The table lists the electron affinity, ionisation energy and band gap of 8 films with (100) faces, all calculated with PBEsol in SIESTA. Before these calculations, all structures were relaxed with HSE06.

```
crystal           crystal structure   film  electron affinity (eV)  ionisation energy (eV)  band gap (eV)
BaY2NiO5(100)                  Immm  5.6 Å                   2.816                    3.01            0.2
Sr2MgSb2(100)                Cmc2_1  7.1 Å                   3.080                    3.37            0.3
LaZnPO(100)                  P4/nmm  8.0 Å                   2.421                    3.78            1.4
MgSn2Pb2Se5(100)               Imm2  8.3 Å                   3.341                    4.40            1.1
CdAg2SiTe4(100)               I-42m  6.3 Å                   3.449                    5.09            1.6
InAg2BS4(100)                   I-4  5.5 Å                   4.029                    5.28            1.3
GaAg2BS4(100)                   I-4  8.2 Å                   3.888                    5.62            1.7
Zn3Hg2Se5(100)                 Imm2  4.1 Å                   3.627                    5.77            2.1
```

The ionisation energy and the electron affinity tend to rise together: crystals with a higher ionisation energy mostly show a larger electron affinity. The tendency does not hold for Zn3Hg2Se5(100) and InAg2BS4(100). Of the two, Zn3Hg2Se5(100) has the higher ionisation energy (5.77 eV against 5.28 eV), while its electron affinity is smaller: 3.627 eV against 4.029 eV. On average, the electron affinity is 3.789 eV for the 3 crystals that contain silver and 3.057 eV for the rest.